The minimum optical phonon frequency, mean nearest-neighbour distance and maximum zone-centre phonon frequency without LO shift of 6 crystals of space group P-4m2 that contain tellurium were computed in UPET at the PET-OMat-S level and are listed here.

| crystal | min. optical phonon at Γ (cm⁻¹) | mean nearest-neighbour distance (Å) | max. phonon at Γ, no LO shift (cm⁻¹) |
|---|---|---|---|
| Cd2TeS | 42.81 | 2.671 | 220.89 |
| Zn2TeS | 63.80 | 2.474 | 247.39 |
| Hg2TeS | 18.85 | 2.698 | 193.70 |
| MgCdTe2 | 43.67 | 2.833 | 245.82 |
| MnHgTe2 | 30.03 | 2.774 | 178.90 |
| AgInTe2 | 31.71 | 2.818 | 161.52 |

In most pairs, the crystal with the higher maximum zone-centre phonon frequency without LO shift also has the higher minimum optical phonon frequency. The tendency fails for Hg2TeS and AgInTe2. Although Hg2TeS has the higher maximum zone-centre phonon frequency without LO shift, 193.70 cm⁻¹ against 161.52 cm⁻¹, its minimum optical phonon frequency of 18.85 cm⁻¹ is lower than the 31.71 cm⁻¹ of AgInTe2. Zn2TeS and MgCdTe2 have nearly the same maximum zone-centre phonon frequency without LO shift, 247.39 cm⁻¹ and 245.82 cm⁻¹, but clearly different minimum optical phonon frequencies: 63.80 cm⁻¹ and 43.67 cm⁻¹.